I calculated the distance to the site's neighbours, change in volume per atom and substitution energy of 8 cadmium-doped crystals with r2SCAN+rVV10 in the unnamed plane-wave code. The results are in the table.

| crystal | crystal structure | defect | mean distance to neighbours (Å) | change in volume (%) | substitution energy (eV) |
|---|---|---|---|---|---|
| SrTiO3 | I4/mcm | Cd-doped, cell of 40 atoms | 2.120 | 2.646 | 10.8 |
| AlAgO2 | Pna2_1 | Cd-doped, cell of 32 atoms | 2.148 | 2.601 | 7.3 |
| YScGaN3 | P3m1 | Cd-doped, cell of 24 atoms | 2.359 | 1.272 | 6.5 |
| Ga2S3 | Cc | Cd-doped, cell of 30 atoms | 2.499 | 1.475 | 1.5 |
| AlAs | NiAs type | Cd-doped, cell of 48 atoms | 2.747 | 1.186 | 1.2 |
| Ga6P5N | Cm | Cd-doped, cell of 36 atoms | 2.323 | 1.131 | 1.1 |
| TiAg | P4/nmm | Cd-doped, cell of 32 atoms | 2.924 | 0.490 | −0.1 |
| CaLiSn | P-6m2 | Cd-doped, cell of 36 atoms | 2.860 | 0.157 | −0.2 |

Of the crystals in the table, Cd-doped TiAg has the largest distance to the site's neighbours, 2.924 Å, and Cd-doped SrTiO3 the smallest distance to the site's neighbours, 2.120 Å. The distance to the site's neighbours and the substitution energy mostly run opposite: where the distance to the site's neighbours is larger, the substitution energy tends to be lower. Not every pair follows the tendency. Cd-doped Ga2S3 has a larger distance to the site's neighbours than Cd-doped Ga6P5N (2.499 Å against 2.323 Å), yet its substitution energy of 1.5 eV is higher than the 1.1 eV of Cd-doped Ga6P5N. All defects here are neutral. Their energies refer to atoms exchanged with the pure elements.